The 15 films with (10-10) faces in the following table are characterised by their ionisation energy and minimum direct gap, each value being the result of a calculation with HSE06 in VASP. Before these calculations were made, the structures had been relaxed with a different method, r2SCAN.

| crystal | crystal structure | film | ionisation energy (eV) | minimum direct gap (eV) |
|---|---|---|---|---|
| Li2SnF6(10-10) | P-31m | 8.7 Å | 10.584 | 7.945 |
| SiC(10-10) | wurtzite | 8.0 Å, H-capped | 5.605 | 4.256 |
| Al5GaN6(10-10) | P31m | 9.4 Å | 6.625 | 4.097 |
| ScAl2GaO6(10-10) | P-3m1 | 5.4 Å | 7.440 | 3.869 |
| AlAs(10-10) | wurtzite | 3.5 Å | 6.156 | 3.349 |
| MgTe(10-10) | NiAs type | 7.2 Å | 6.109 | 2.599 |
| CdS(10-10) | wurtzite | 10.7 Å | 6.548 | 2.456 |
| ZnHgS2(10-10) | P6_3mc | 3.4 Å | 6.019 | 2.361 |
| AlInCu2O4(10-10) | P-3m1 | 13.3 Å | 5.630 | 2.200 |
| CdSe(10-10) | wurtzite | 15.2 Å | 6.247 | 1.916 |
| MgPb3S4(10-10) | R-3m | 5.8 Å | 5.162 | 1.300 |
| GaSb(10-10) | wurtzite | 11.2 Å | 4.850 | 1.280 |
| InSb(10-10) | wurtzite | 15.9 Å | 4.862 | 0.950 |
| InN(10-10) | wurtzite | 15.3 Å | 5.678 | 0.820 |
| HgTe(10-10) | wurtzite | 15.9 Å | 5.284 | 0.738 |

The highest ionisation energy in the table belongs to Li2SnF6(10-10) and the lowest to GaSb(10-10), the two values being 10.584 eV and 4.850 eV. A tendency can be seen between the two properties, in that a higher ionisation energy usually comes with a larger minimum direct gap. Compare CdSe(10-10) and SiC(10-10). Although the ionisation energy of CdSe(10-10) is higher (6.247 eV against 5.605 eV), its minimum direct gap (1.916 eV) is smaller than the 4.256 eV of SiC(10-10). The comparison of InN(10-10) with MgPb3S4(10-10) also runs against the trend. With an ionisation energy of 5.678 eV, InN(10-10) exceeds the 5.162 eV of MgPb3S4(10-10) and thus has the higher ionisation energy, but its minimum direct gap (0.820 eV) is smaller than the value of 1.300 eV obtained for MgPb3S4(10-10). Although the ionisation energy of SiC(10-10) (5.605 eV) is close to that of InN(10-10) (5.678 eV), the two are clearly apart in minimum direct gap, with 4.256 eV against 0.820 eV.